We calculate the lattice parameter a and density of states near the Fermi level of 7 crystals of space group P6_3mc with LDA, using SIESTA, and collect the results in the table below. The mean atomic mass needs no calculation, since the formula fixes it.

| crystal | a (Å) | DOS within 0.2 eV of the Fermi level (states/eV per atom) | mean atomic mass (u) |
|---|---|---|---|
| RuWCN | 2.857 | 0.7 | 77.73 |
| NbSiC2 | 3.172 | 0.4 | 36.25 |
| VSeS | 3.202 | 0.8 | 53.99 |
| NbS2 | 3.301 | 0.6 | 52.34 |
| TaSeS | 3.337 | 0.8 | 97.33 |
| NbSeS | 3.350 | 0.9 | 67.98 |
| LiZnGe | 4.215 | 0.3 | 48.32 |

Crystals with a higher density of states near the Fermi level mostly have a higher mean atomic mass as well. The tendency does not hold for VSeS and RuWCN. With 0.8 states/eV per atom against 0.7 states/eV per atom, VSeS has the higher density of states near the Fermi level, yet its mean atomic mass (53.99 u) is lower than that of RuWCN (77.73 u). A mean density of states near the Fermi level of 0.8 states/eV per atom holds for the 3 crystals that contain selenium, against 0.5 states/eV per atom for the remaining ones.